## Data set: films with (10-10) faces that contain silver and their surface energy and mean nearest-neighbour distance

Each row of the table is one of 8 films with (10-10) faces that contain silver. The columns give surface energy and mean nearest-neighbour distance, calculated with EAM and the program LAMMPS 22 Jul 2025.

```
crystal         crystal structure    film  surface energy (J/m²)  mean nearest-neighbour distance (Å)
CoAg(10-10)                  R-3m   4.7 Å                  1.296                                2.520
NiCu2Ag(10-10)              P-3m1   6.9 Å                  1.219                                2.533
Cu2Ag(10-10)                P-3m1  11.7 Å                  1.069                                2.541
Ag2Pd7(10-10)               P-31m   8.3 Å                  1.531                                2.688
Ag2Au7(10-10)               P-31m   8.6 Å                  1.066                                2.748
AgAu(10-10)                  R-3m   5.9 Å                  1.089                                2.754
AlAg(10-10)                 P-3m1  10.3 Å                  0.989                                2.807
Ag(10-10)                     hcp  12.4 Å                  0.659                                2.864
```

The largest mean nearest-neighbour distance in the table belongs to Ag(10-10), at 2.864 Å. The smallest belongs to CoAg(10-10), at 2.520 Å. The mean nearest-neighbour distance and the surface energy are roughly opposed here. A larger mean nearest-neighbour distance generally comes with a lower surface energy. Ag2Pd7(10-10) and NiCu2Ag(10-10) run against this tendency. Although Ag2Pd7(10-10) has the larger mean nearest-neighbour distance (2.688 Å, compared with 2.533 Å for NiCu2Ag(10-10)), its surface energy of 1.531 J/m² is higher than the 1.219 J/m² of NiCu2Ag(10-10).